The table lists the formation energy and volume per atom of 11 crystals of space group P-3m1, which we calculate with r2SCAN+rVV10 in the unnamed plane-wave code.

```
crystal	formation energy (eV/atom)	volume per atom (Å³)
SnPb2Te2Se	-0.48	31.597
Al2Ge2O5	-1.87	10.840
Nb3SnPb2O9	-2.18	13.218
Al3Ir2	-0.81	15.398
Pb2Sb2O5	-0.93	16.299
Ga2Ge2O5	-1.27	11.527
Sr3MgNb2O9	-3.27	12.732
Hf2SeS3	-1.80	23.157
In2Ge2O5	-1.17	13.273
Mo2Se3S	-0.83	19.980
In2Ge2Te5	-0.23	29.279
```

- The formation energy tends to rise with the volume per atom: where the volume per atom is larger, the formation energy is mostly higher too.
- The tendency does not hold for Hf2SeS3 and Al3Ir2. Although Hf2SeS3 has the larger volume per atom of the two, 23.157 Å³ against 15.398 Å³, its formation energy of −1.80 eV/atom is lower than the −0.81 eV/atom of Al3Ir2.
- The series Al2Ge2O5 −1.87 eV/atom, Ga2Ge2O5 −1.27 eV/atom, In2Ge2O5 −1.17 eV/atom replaces one element by the next one down the group, and each step raises the formation energy.
- The formation energy is highest for In2Ge2Te5, at −0.23 eV/atom, and lowest for Sr3MgNb2O9, at −3.27 eV/atom.
- For the remaining crystals the mean formation energy is −0.83 eV/atom, while for the 6 that contain oxygen it is −1.78 eV/atom.